Calculated lattice parameter b and lattice parameter a for a set of crystals of space group Pmmm that contain sulfur

The following table reports calculated values of the lattice parameter b and lattice parameter a for 12 crystals of space group Pmmm that contain sulfur, obtained at the PET-MAD-S 1.6 level in UPET.

| crystal | b (Å) | a (Å) |
|---|---|---|
| Hg2Sn2Te3S | 6.28 | 4.2271 |
| Cd2Sn2Te3S | 6.20 | 4.2523 |
| Pb4Se3S | 6.14 | 4.3340 |
| Mg2Sn2Te3S | 6.13 | 4.2256 |
| Ge2Sn2Te3S | 6.12 | 4.2524 |
| Sn4Se3S | 5.98 | 4.2269 |
| Cd4Se3S | 5.63 | 3.9729 |
| Ge4Se3S | 5.59 | 3.9476 |
| CdHg2SnS4 | 5.55 | 3.9455 |
| Ge3SnS4 | 5.53 | 3.9012 |
| CdZnS2 | 5.30 | 3.6812 |
| In4SeSO4 | 4.10 | 3.5972 |

The largest lattice parameter a in the set belongs to Pb4Se3S (4.3340 Å), and the smallest to In4SeSO4 (3.5972 Å). The data suggest that the lattice parameter b is generally larger in crystals whose lattice parameter a is larger. One pair that goes against it is Pb4Se3S and Hg2Sn2Te3S. Although Pb4Se3S has the larger lattice parameter a, 4.3340 Å compared with 4.2271 Å, its lattice parameter b of 6.14 Å is smaller than the 6.28 Å of Hg2Sn2Te3S. Along the series Ge4Se3S 3.9476 Å, Sn4Se3S 4.2269 Å, Pb4Se3S 4.3340 Å, where only one element changes down a group of the periodic table, the lattice parameter a rises at every step.